**Lattice parameter a, density and formation energy across crystals of space group R32 that contain carbon, computed values**

This report covers 12 crystals of space group R32 that contain carbon. Their lattice parameter a, density and formation energy were obtained from PBEsol calculations carried out with VASP 6.6.1. The mean atomic mass in the table is not a result of the calculations but follows directly from the formula.

| crystal | a (Å) | density (g/cm³) | formation energy (eV/atom) | mean atomic mass (u) |
|---|---|---|---|---|
| BaCO3 | 5.38 | 3.869 | −2.2844 | 39.5 |
| Mo3PC2 | 5.23 | 8.193 | −0.1937 | 57.1 |
| Nb3P2C | 5.61 | 6.860 | −0.6238 | 58.8 |
| Zr3CN | 5.66 | 6.825 | −1.1565 | 59.9 |
| Mo3P2C | 5.41 | 7.791 | −0.3990 | 60.3 |
| TaNb2C3 | 5.24 | 9.835 | −0.2248 | 67.1 |
| Zr3Hf3C2N2 | 5.61 | 10.026 | −1.1720 | 86.1 |
| Ta3C2N | 5.18 | 14.508 | −0.6409 | 96.8 |
| Ta3CN2 | 5.12 | 14.875 | −1.0211 | 97.1 |
| Ta3P2C | 5.59 | 12.026 | −0.5731 | 102.8 |
| W3P2C | 5.43 | 13.324 | −0.2115 | 104.2 |
| Hf3CN | 5.57 | 13.383 | −1.1852 | 112.3 |

In the density column the two ends are Ta3CN2 and BaCO3: Ta3CN2 has the highest density with 14.875 g/cm³, and BaCO3 the lowest density with 3.869 g/cm³. Most crystals with a higher density also show a higher mean atomic mass, but this holds as a tendency rather than a rule.

An example that breaks the trend is Mo3PC2, which has a higher density than Zr3CN (8.193 g/cm³ and 6.825 g/cm³) but a mean atomic mass that is lower (57.1 u and 59.9 u). Density is the mean atomic mass divided by the volume per atom. The heavier atoms of Zr3CN are spread over 14.583 Å³ each, against 11.582 Å³ for Mo3PC2, so Zr3CN ends up less dense. A further exception is Ta3C2N compared with Ta3P2C: Ta3C2N has the higher density (14.508 g/cm³ against 12.026 g/cm³), yet its mean atomic mass is lower (96.8 u against 102.8 u). It can seem odd that Ta3P2C is less dense than Ta3C2N while having heavier atoms. The explanation is the volume per atom, 14.195 Å³ for Ta3P2C against 11.080 Å³ for Ta3C2N.